Lattice parameter a, c-axis Drude plasma energy and c-axis product of resistivity and mean free path in a set of crystals of space group P4mm that contain ruthenium

For 12 crystals of space group P4mm that contain ruthenium, the lattice parameter a, c-axis Drude plasma energy and c-axis product of resistivity and mean free path were obtained from PBEsol calculations carried out with the unnamed plane-wave code, and the results are collected in the following table.

| crystal | a (Å) | c-axis Drude plasma energy (eV) | c-axis product of resistivity and mean free path (×10⁻¹⁶ Ω m²) |
|---|---|---|---|
| PtRhRu2 | 2.683 | 6.929 | 6.7 |
| VIrRuGe | 2.841 | 6.011 | 7.4 |
| AlRhRuW | 2.848 | 5.762 | 8.9 |
| TaNbRu3W | 2.954 | 4.474 | 10.3 |
| CuAgIrRu | 2.725 | 4.044 | 16.6 |
| Al3NiPtRu | 3.029 | 3.495 | 32.2 |
| NbPtIrRu | 2.731 | 3.403 | 22.2 |
| NbCuRhRu | 3.147 | 3.349 | 23.6 |
| TaCuRhRu | 3.142 | 3.305 | 23.2 |
| TiIrRuW | 3.035 | 2.849 | 20.9 |
| TiCuRuW | 3.110 | 2.476 | 36.3 |
| TaAl3Ru2 | 3.066 | 2.091 | 39.5 |

A larger lattice parameter a is usually accompanied by a lower c-axis Drude plasma energy in this table. Not every crystal fits. TaNbRu3W has a larger lattice parameter a than NbPtIrRu (2.954 Å against 2.731 Å), but a higher c-axis Drude plasma energy (4.474 eV against 3.403 eV). Those 3 crystals in the table that contain platinum average 2.814 Å in lattice parameter a, while the others average 2.985 Å.